**Crystals of four elements: minimum direct gaps**

For 12 crystals of four elements, the minimum direct gaps were calculated with LDA, using GPAW, and are collected in the table that follows. The crystal structures used here had previously been relaxed with rev-vdW-DF2. The mean atomic mass is given for reference. It is determined by the formula rather than by the calculations.

```
crystal,mean atomic mass (u),minimum direct gap (eV)
Sn4Te2SeS (Pm),105.13,0.6
Mg2CdSn5Se8 (Pm),86.65,0.7
HgSbI2N (Amm2),118.03,1.4
HgPI2N (Amm2),99.87,1.2
W3MoTe2Se6 (Pm),114.71,1.0
ScGeSb3Te7 (P3m1),114.67,0.4
GeBi2Sb2S7 (P-3m1),79.88,0.3
GaInAsCl (R3m),73.73,1.1
HgAsI2N (Amm2),108.66,1.2
Sr2TaBiO6 (Pmm2),66.12,2.2
InGe2BiS5 (P3m1),69.93,0.7
TiPbSO2 (Pmm2),63.83,1.0
```

The minimum direct gap is largest for Sr2TaBiO6, which reaches 2.2 eV, and smallest for GeBi2Sb2S7, which has 0.3 eV. In this table, the mean atomic mass and the minimum direct gap show no clear relation to each other. The mean minimum direct gap is 0.5 eV among the 3 crystals that contain germanium and 1.2 eV among the rest.